### Calculated band gaps of crystals of space group Imm2

The band gaps given here for 15 crystals of space group Imm2 were calculated, with r2SCAN+D3(BJ) as the method and GPAW as the code. The geometries used here come from an earlier relaxation with PBEsol. Keep in mind that the mean atomic mass comes from the formula alone, not from the calculations.

| crystal | band gap (eV) | mean atomic mass (u) |
|---|---|---|
| Hg5TeSe4 | 0.000 | 144.6 |
| Ge2SnPb2C | 0.000 | 115.1 |
| Cd5TeSe4 | 0.859 | 100.6 |
| Zn5TeSe4 | 1.539 | 77.0 |
| CsLiGe2 | 0.347 | 71.3 |
| BaAl2Ga2 | 0.000 | 66.1 |
| Ga3SbP2 | 1.061 | 65.5 |
| Ga3As2P | 1.477 | 65.0 |
| AlIn2P3 | 1.877 | 58.3 |
| Ga3AsP2 | 1.740 | 57.7 |
| Al2InAsP2 | 1.688 | 50.9 |
| Al2BAs3 | 1.023 | 48.3 |
| Al2GaAsP2 | 1.793 | 43.4 |
| MgAl2Ga2CdO8 | 3.431 | 32.7 |
| Al4GaN5 | 3.818 | 24.8 |

The series Zn5TeSe4 1.539 eV, Cd5TeSe4 0.859 eV, Hg5TeSe4 0.000 eV replaces one element by the next heavier member of its group, and the band gap drops each time. In most cases, the crystal with the larger band gap has the lower mean atomic mass. Compare Cd5TeSe4 and BaAl2Ga2: Cd5TeSe4 has a larger band gap, 0.859 eV against 0.000 eV, and still its mean atomic mass of 100.6 u is higher than the 66.1 u of BaAl2Ga2. The tendency also fails for Zn5TeSe4 and Al2BAs3. Although the band gap of Zn5TeSe4 (1.539 eV) is larger than that of Al2BAs3 (1.023 eV), the mean atomic mass of Zn5TeSe4 (77.0 u) is higher than that of Al2BAs3 (48.3 u). The 7 crystals that contain aluminium have a mean band gap of 1.947 eV, the others one of 0.878 eV.